### Data for crystals of two elements: maximum lasting d-shell moment and maximum instantaneous d-shell moment

Calculations with PBEsol+DMFT in w2dynamics 1.1.5 on the bands of Quantum ESPRESSO 7.5 were performed for 19 crystals of two elements, and the resulting maximum lasting d-shell moment and maximum instantaneous d-shell moment are collected in the table below. The geometries were taken from an earlier relaxation with r2SCAN+rVV10. The calculations assume a paramagnet at 600 K. The values of the mean atomic mass follow directly from the chemical formula and are not calculated results.

```
crystal            mean atomic mass (u)  max. lasting moment of a d shell (μB)  max. instantaneous moment of a d shell (μB)
MnTe2 (P6_3mc)                    103.4                                    3.3                                        3.476
MnS2 (R-3m)                        39.7                                    3.1                                        3.384
CoCl2 (fluorite)                   43.3                                    2.9                                        2.925
CoCl2 (CdI2 type)                  43.3                                    2.9                                        2.897
NiO (rock salt)                    37.3                                    1.9                                        1.915
VTe2 (CdI2 type)                  102.0                                    1.1                                        2.175
VTe2 (P6_3mc)                     102.0                                    1.1                                        2.151
VSe2 (P6_3/mmc)                    69.6                                    0.6                                        1.867
NiSe2 (Pbca)                       72.2                                    0.2                                        1.080
NiSe2 (Pa-3)                       72.2                                    0.2                                        1.080
MoTe2 (CdI2 type)                 117.0                                    0.1                                        1.838
MoSe2 (CdI2 type)                  84.6                                    0.1                                        1.797
TiTe2 (P6_3mc)                    101.0                                    0.1                                        1.538
NiSe2 (P6_3/mmc)                   72.2                                    0.1                                        1.056
NiO2 (I4_1/amd)                    30.2                                    0.1                                        1.261
MoS2 (R3m)                         53.4                                    0.1                                        1.726
NiO2 (rutile)                      30.2                                    0.0                                        1.199
RuSe4 (C2/m)                       83.4                                    0.0                                        1.368
MoSe2 (P6_3/mmc)                   84.6                                    0.0                                        1.756
```

The maximum instantaneous d-shell moment ranges from 1.056 μB for NiSe2 (P6_3/mmc) to 3.476 μB for MnTe2. Crystals with a larger maximum lasting d-shell moment mostly have a larger maximum instantaneous d-shell moment as well. This does not hold for NiSe2 (Pbca) and MoSe2 (P6_3/mmc). The maximum lasting d-shell moment of NiSe2 (Pbca) is larger (0.2 μB against 0.0 μB), but its maximum instantaneous d-shell moment is smaller (1.080 μB against 1.756 μB). Taken together, the 6 crystals that contain nickel give a mean maximum instantaneous d-shell moment of 1.265 μB, the remaining ones a mean of 2.223 μB.